### Table of outward shift of the neighbours and maximum shift of a host atom for point defects in crystals that contain nitrogen

Each of the 8 point defects in crystals that contain nitrogen in this table has its outward shift of the neighbours and maximum shift of a host atom given, calculated with PET-OMAD-S in UPET.

<table>
<tr><th>crystal</th><th>crystal structure</th><th>defect</th><th>mean outward shift of neighbours (Å)</th><th>max. shift of a host atom (Å)</th></tr>
<tr><td>Y6ScGaN8</td><td>C2/m</td><td>Ga-on-Y antisite (site 3 of 3), cell of 32 atoms</td><td>-0.1</td><td>0.37</td></tr>
<tr><td>WN</td><td>P6_3/mmc</td><td>W vacancy (site 1 of 2), cell of 31 atoms</td><td>0.0</td><td>0.20</td></tr>
<tr><td>AlGa2In3N6</td><td>Cm</td><td>In-on-Ga antisite (site 2 of 2), cell of 36 atoms</td><td>0.2</td><td>0.17</td></tr>
<tr><td>YInN2</td><td>P4/mmm</td><td>N vacancy (next to 4 In and 2 Y), cell of 31 atoms</td><td>0.0</td><td>0.12</td></tr>
<tr><td>LiTa2InN4</td><td>I-4m2</td><td>Ta-on-In antisite, cell of 32 atoms</td><td>0.0</td><td>0.12</td></tr>
<tr><td>ZrN</td><td>rock salt</td><td>Zr vacancy, cell of 53 atoms</td><td>0.1</td><td>0.07</td></tr>
<tr><td>Hf2InN</td><td>P6_3/mmc</td><td>Hf-on-In antisite, cell of 32 atoms</td><td>0.0</td><td>0.05</td></tr>
<tr><td>WMoN2</td><td>Pmm2</td><td>N vacancy (next to 2 Mo and 4 W), cell of 31 atoms</td><td>0.0</td><td>0.03</td></tr>
</table>

The maximum shift of a host atom ranges from 0.03 Å for the N vacancy in WMoN2 up to 0.37 Å for the Ga-on-Y antisite in Y6ScGaN8. No clear link between the maximum shift of a host atom and the outward shift of the neighbours shows up in these rows.